**Summary of maximum zone-centre phonon frequency without LO shift and lattice parameter b for crystals of space group Pnnm**

This table holds calculated maximum zone-centre phonon frequency without LO shift and lattice parameter b for 15 crystals of space group Pnnm, obtained with PET-OMAD-S in UPET.

\begin{tabular}{lrr}
\hline
crystal & max. phonon at Γ, no LO shift (cm⁻¹) & b (Å) \\
\hline
SiC & 949.48 & 5.5391 \\
WMoN2 & 634.63 & 5.7188 \\
FeP2 & 500.59 & 5.5811 \\
OsS2 & 499.81 & 5.6068 \\
FeS2 & 458.87 & 5.3352 \\
LiAgS2 & 326.02 & 6.5807 \\
FeAs2 & 325.32 & 5.9181 \\
MgCl2 & 313.54 & 6.0196 \\
OsAs2 & 312.74 & 6.1954 \\
FeSe2 & 303.57 & 5.6900 \\
RuAs2 & 298.04 & 6.1776 \\
FeTe2 & 262.57 & 6.1897 \\
CaCl2 & 246.15 & 6.3725 \\
PtGe2 & 233.71 & 6.1980 \\
SrCl2 & 230.42 & 6.6397 \\
\hline
\end{tabular}

As a tendency, crystals with a higher maximum zone-centre phonon frequency without LO shift showed a smaller lattice parameter b. LiAgS2 and RuAs2 went against this. LiAgS2 had the higher maximum zone-centre phonon frequency without LO shift, 326.02 cm⁻¹ against 298.04 cm⁻¹, but its lattice parameter b, 6.5807 Å, was larger than the 6.1776 Å of RuAs2. WMoN2 and FeS2 likewise departed from the tendency. With 634.63 cm⁻¹, WMoN2 had a higher maximum zone-centre phonon frequency without LO shift than FeS2, which had 458.87 cm⁻¹, but the lattice parameter b of WMoN2 (5.7188 Å) was larger than that of FeS2 (5.3352 Å). At the top of the range in maximum zone-centre phonon frequency without LO shift stood SiC with 949.48 cm⁻¹, and at the bottom SrCl2 with 230.42 cm⁻¹. The series MgCl2 313.54 cm⁻¹, CaCl2 246.15 cm⁻¹, SrCl2 230.42 cm⁻¹ differed in one element only, taken down a group, and the maximum zone-centre phonon frequency without LO shift fell throughout.